For 9 point defects in crystals that contain silicon, I give the change in volume per atom, distance to the site's neighbours and maximum gap near the Fermi level below. These are calculated values, obtained with r2SCAN+rVV10 as implemented in the unnamed plane-wave code.

| crystal | crystal structure | defect | change in volume (%) | mean distance to neighbours (Å) | max. gap near the Fermi level (eV) |
|---|---|---|---|---|---|
| CdSiP2 | I-42d | Ni-doped, cell of 40 atoms | -2.31 | 2.26 | 0.894 |
| RuSi | P2_13 | 12.5% Fe | -1.99 | 2.64 | 0.261 |
| BaSi2 | Pnma | Ni-doped, cell of 24 atoms | -1.39 | 2.38 | 0.280 |
| SiGe | zinc blende | Cu-doped, cell of 54 atoms | -0.21 | 2.35 | 0.242 |
| SiSn6O8 | F-43m | Fe-doped, cell of 60 atoms | 0.05 | 1.88 | 1.209 |
| HfSiO4 | I4_1/amd | Zn-doped, cell of 48 atoms | 1.49 | 1.82 | 5.570 |
| Si2N2O | Cmc2_1 | Co-doped, cell of 40 atoms | 1.50 | 1.83 | 3.139 |
| Si5GeN8 | Pm | S-doped, cell of 42 atoms | 2.51 | 2.15 | 3.749 |
| SiO2 | P4_2/mnm | F-doped, cell of 24 atoms | 4.43 | 1.98 | 4.986 |

The largest maximum gap near the Fermi level in the table belongs to Zn-doped HfSiO4, at 5.570 eV, and the smallest to Cu-doped SiGe, at 0.242 eV. The maximum gap near the Fermi level and the distance to the site's neighbours tend to move in opposite directions in this table.

Compare S-doped Si5GeN8 with Fe-doped SiSn6O8: S-doped Si5GeN8 has the larger maximum gap near the Fermi level (3.749 eV versus 1.209 eV), but a distance to the site's neighbours (2.15 Å) that is larger than that of Fe-doped SiSn6O8 (1.88 Å). I find another exception in F-doped SiO2 and Co-doped Si2N2O: F-doped SiO2 has the larger maximum gap near the Fermi level of the two (4.986 eV versus 3.139 eV) and still shows a larger distance to the site's neighbours (1.98 Å versus 1.83 Å). For the 4 entries that contain oxygen, the mean maximum gap near the Fermi level comes to 3.726 eV. For the others it is 1.085 eV.